Below are 20 germanium-doped crystals with their change in volume per atom and substitution energy. The values were calculated with PET-MAD-S 1.6, using UPET.

| crystal | crystal structure | defect | change in volume (%) | substitution energy (eV) |
|---|---|---|---|---|
| CuPN2 | I-42d | Ge-doped, cell of 32 atoms | 6.0 | 4.11 |
| YAl4GaN6 | Cm | Ge-doped, cell of 24 atoms | 0.5 | 2.86 |
| Al2SbP | Ima2 | Ge-doped, cell of 32 atoms | 0.9 | 1.62 |
| In4AsP3 | P-43m | Ge-doped, cell of 32 atoms | 0.8 | 1.44 |
| Al4PN3 | P3m1 | Ge-doped, cell of 32 atoms | 0.0 | 1.37 |
| Ga3SbP2 | P3m1 | Ge-doped, cell of 36 atoms | 0.9 | 1.34 |
| Si4SnC5 | R3m | Ge-doped, cell of 40 atoms | 0.7 | 1.27 |
| Ga4As3N | P-43m | Ge-doped, cell of 32 atoms | 0.2 | 1.17 |
| AlGa2InAs4 | Pm | Ge-doped, cell of 32 atoms | 0.4 | 0.96 |
| Al2GaIn3Sb6 | P-4m2 | Ge-doped, cell of 24 atoms | -1.3 | 0.88 |
| TaNbAsP | Imm2 | Ge-doped, cell of 36 atoms | 0.0 | 0.73 |
| Al5Ga3N8 | Cm | Ge-doped, cell of 32 atoms | -0.3 | 0.68 |
| AlW2Si3 | P4mm | Ge-doped, cell of 24 atoms | 0.7 | 0.63 |
| GaBiTeO6 | P312 | Ge-doped, cell of 54 atoms | 0.2 | 0.62 |
| GaMo3 | Pm-3n | Ge-doped, cell of 32 atoms | -0.1 | 0.21 |
| AlInSbN | R3m | Ge-doped, cell of 28 atoms | -2.3 | 0.20 |
| SiSn | zinc blende | Ge-doped, cell of 32 atoms | -1.5 | -0.14 |
| Ca2LiTl | Heusler | Ge-doped, cell of 32 atoms | -1.9 | -0.33 |
| Ni3Cu3Sb2 | P-4m2 | Ge-doped, cell of 32 atoms | -1.8 | -0.34 |
| Cu3AsS4 | I-42m | Ge-doped, cell of 32 atoms | -0.3 | -1.21 |

The substitution energy ranges from -1.21 eV for Ge-doped Cu3AsS4 to 4.11 eV for Ge-doped CuPN2. As a tendency, a higher substitution energy goes with a larger change in volume per atom. An exception is Ge-doped Al4PN3: its substitution energy is higher than that of Ge-doped AlW2Si3 (1.37 eV against 0.63 eV), yet its change in volume per atom is smaller (0.0 % against 0.7 %). Of the crystals, 6 contain phosphorus. Their mean substitution energy is 1.77 eV, that of the others 0.53 eV. Defect energies are for neutral defects, with atoms exchanged with the pure elements.